Each row gives the calculated density, bulk modulus, maximum zone-centre phonon frequency without LO shift and shear modulus for one of 7 crystals of space group Pm that contain nickel. The calculations used PET-OMat-S, run in UPET.

```
crystal     density (g/cm³)  bulk modulus (GPa)  max. phonon at Γ, no LO shift (cm⁻¹)  shear modulus (GPa)
NiPtRu6Si4            10.22               236.8                                370.86                90.24
Co10NiPt5             13.47               164.5                                255.44                80.27
ZrHfNi2Si4             7.22               140.3                                401.22                59.18
V3Ni4Si                7.29               190.6                                360.72                50.40
NiCu2PtSi4             7.43               133.2                                372.17                45.73
Ti3Al2Ni3              5.62               128.0                                390.80                32.77
In2Ni3Ag3              9.56               109.3                                199.97                28.03
```

Crystals with a higher density tend to have a lower maximum zone-centre phonon frequency without LO shift. An exception is NiPtRu6Si4. With a higher density than V3Ni4Si (10.22 g/cm³ and 7.29 g/cm³), it has the higher maximum zone-centre phonon frequency without LO shift (370.86 cm⁻¹ and 360.72 cm⁻¹). Dividing the table by whether the crystals contain silicon gives 4 crystals with a mean maximum zone-centre phonon frequency without LO shift of 376.24 cm⁻¹ and a remainder with a mean of 282.07 cm⁻¹.